**Calculated density of states near the Fermi level and Fermi velocity of crystals that contain antimony**

The table lists the density of states near the Fermi level and Fermi velocity of 10 crystals that contain antimony. All values were calculated with revTPSS in VASP 6.6.1. The calculations used structures relaxed earlier with PBE.

\begin{tabular}{lrr}
\hline
crystal & DOS within 0.2 eV of the Fermi level (states/eV per atom) & mean Fermi velocity (×10⁵ m/s) \\
\hline
InAlSb2 (Pmm2) & 0.42 & 9.6 \\
CdPdPtSb (P3m1) & 0.45 & 8.1 \\
PtSb (NiAs type) & 0.48 & 7.5 \\
PdPtPbSb (P3m1) & 0.48 & 7.4 \\
PdPtBiSb (P3m1) & 0.55 & 7.1 \\
PdPtSbAs (P3m1) & 0.55 & 6.1 \\
NaPdPtSb (P3m1) & 0.53 & 5.1 \\
ZnSiSb2 (R3m) & 0.22 & 4.7 \\
HgSiSb2 (R3m) & 0.35 & 4.4 \\
HgSbSe2 (P3m1) & 0.63 & 2.6 \\
\hline
\end{tabular}

Sorted by density of states near the Fermi level, the table starts with ZnSiSb2 at 0.22 states/eV per atom. It ends with HgSbSe2 at 0.63 states/eV per atom. A crystal's Fermi velocity gives no clear hint of its density of states near the Fermi level in this set. The 6 crystals that contain platinum have a mean density of states near the Fermi level of 0.51 states/eV per atom. The others have a mean of 0.40 states/eV per atom.

Not every crystal listed has necessarily been made. Some exist only on paper. Calculations of this kind cannot decide the question.